### Sheets that contain germanium: ionisation energy and electron affinity

Calculated ionisation energy and electron affinity for 8 sheets that contain germanium. Method HSE06, program VASP. Relaxation was done separately, with PBE+D3(BJ).

```
crystal           form  ionisation energy (eV)  electron affinity (eV)
ZrGeTe4   single layer                    5.10                     3.8
CrGeTe3   single layer                    5.16                     4.2
GaGeTe    single layer                    5.36                     3.8
GeAsSe        3 layers                    6.09                     3.7
GeSn2Se6      2 layers                    6.31                     5.3
GeSeS         2 layers                    6.32                     5.8
MgGeBr6   single layer                    7.94                     5.3
Ge2CO2        4 layers                    8.40                     5.6
```

In most rows a larger electron affinity goes with a higher ionisation energy. Exception: CrGeTe3 has the larger electron affinity (4.2 eV vs 3.7 eV for GeAsSe), but its ionisation energy is lower (5.16 eV vs 6.09 eV). Crystals that contain tellurium: 3, mean electron affinity 3.9 eV. All others: mean 5.1 eV.